**Point defects in crystals that contain scandium: maximum shift of a host atom and outward shift of the neighbours**

This table gives 8 point defects in crystals that contain scandium with their maximum shift of a host atom and outward shift of the neighbours, calculated in VASP with PBEsol.

| crystal | crystal structure | defect | max. shift of a host atom (Å) | mean outward shift of neighbours (Å) |
|---|---|---|---|---|
| ScInN2 | P4/mmm | Sc vacancy, cell of 31 atoms | 0.15 | 0.145 |
| Sc3In2N5 | R-3m | Sc vacancy (site 1 of 2), cell of 29 atoms | 0.14 | 0.140 |
| Sr3Sc2Cu2S2O5 | I4/mmm | Sr vacancy (12-fold site), cell of 27 atoms | 0.22 | 0.101 |
| ScInO3 | R3m | Sc vacancy, cell of 34 atoms | 0.16 | 0.097 |
| Sc3GaIn3N7 | R3m | N vacancy (site 2 of 7), cell of 41 atoms | 0.17 | 0.075 |
| Sc4InN5 | R-3m | In-on-Sc antisite (site 2 of 2), cell of 30 atoms | 0.07 | 0.072 |
| Sc3GaIn4N8 | P3m1 | In-on-Sc antisite (site 2 of 3), cell of 48 atoms | 0.15 | 0.072 |
| ScAl2In3N6 | P3m1 | N vacancy (site 6 of 6), cell of 35 atoms | 0.16 | -0.094 |

Maximum shift of a host atom and outward shift of the neighbours are not clearly related here. The Sr vacancy in Sr3Sc2Cu2S2O5 has the largest maximum shift of a host atom at 0.22 Å. The In-on-Sc antisite in Sc4InN5 has the smallest maximum shift of a host atom at 0.07 Å.